Each row is one of 18 crystals of space group Pm-3m. The columns give the density, Young's modulus and Poisson's ratio. These are calculated values (LDA, Quantum ESPRESSO).

```
crystal   density (g/cm³)  Young's modulus (GPa)  Poisson's ratio
Li4HI3              3.848                  43.37            0.217
Li4I3Br             4.378                  43.80            0.232
Li4H3I              2.204                  50.28            0.205
Sr3SnTe4            5.468                  57.30            0.267
SrSn3Te4            6.289                  64.52            0.279
Ba3CdF8             5.515                  71.66            0.354
SnPb3Te4            8.167                  75.95            0.247
Pb4SeS3             8.154                  85.89            0.276
La4PTe3             6.585                  86.19            0.298
Sc3GaPb             5.696                  97.92            0.246
Ca4Se3O             3.902                 104.58            0.226
La4As3P             6.127                 112.25            0.258
Y3PbS4              5.923                 117.97            0.292
Sc3PbS4             5.205                 131.91            0.274
Ca4SeO3             3.636                 153.40            0.219
BaMg3O4             4.287                 165.68            0.270
Mg3ZnO4             4.606                 295.03            0.230
LaB6                4.899                 338.34            0.200
```

The density is highest for SnPb3Te4 (8.167 g/cm³) and lowest for Li4H3I (2.204 g/cm³). As a rule, a higher density comes with a higher Poisson's ratio. There may be exceptions. The trend is not strict. For SnPb3Te4 the density is 8.167 g/cm³, for Ba3CdF8 it is 5.515 g/cm³. So SnPb3Te4 has the higher density. But the Poisson's ratio of SnPb3Te4 (0.247) is lower than that of Ba3CdF8 (0.354). Similar density does not mean similar Poisson's ratio. Sr3SnTe4 has 5.468 g/cm³ and Ba3CdF8 has 5.515 g/cm³. But the Poisson's ratio is 0.267 for Sr3SnTe4 and 0.354 for Ba3CdF8. The mean density is 3.477 g/cm³ for the 3 crystals that contain iodine. It is 5.631 g/cm³ for the remaining crystals. Expect LDA volumes to be slightly too small and LDA densities slightly too high.